### Fermi velocity, volume per atom, minimum optical phonon frequency and density of states at the Fermi level in crystals that contain silver from calculations

I calculated the Fermi velocity, volume per atom, minimum optical phonon frequency and density of states at the Fermi level of 6 crystals that contain silver with PBEsol. The program used was the unnamed code. The results are collected in the table.

| crystal | mean Fermi velocity (×10⁵ m/s) | volume per atom (Å³) | min. optical phonon at Γ (cm⁻¹) | DOS at the Fermi level (states/eV per atom) |
|---|---|---|---|---|
| InFeAgPd (F-43m) | 4.112 | 15.905 | 114 | 0.673 |
| InAgPdRe (F-43m) | 4.043 | 16.535 | 104 | 0.629 |
| Ni2AgSn (Heusler) | 6.374 | 14.104 | 149 | 0.544 |
| Ag2Au (CdI2 type) | 13.045 | 16.742 | 58 | 0.264 |
| InCuAgPd (F-43m) | 11.110 | 15.669 | 120 | 0.326 |
| MnInAgPd (F-43m) | 6.570 | 16.354 | 108 | 0.477 |

Most crystals with a higher Fermi velocity show a lower density of states at the Fermi level. This does not have to hold for every pair. One exception can be seen when InFeAgPd is compared with InAgPdRe. InFeAgPd has the higher Fermi velocity, 4.112 ×10⁵ m/s against 4.043 ×10⁵ m/s. But its density of states at the Fermi level is higher, 0.673 states/eV per atom against 0.629 states/eV per atom.

Not every crystal here has been made. Some exist only on paper. The calculations do not tell us which ones can be made.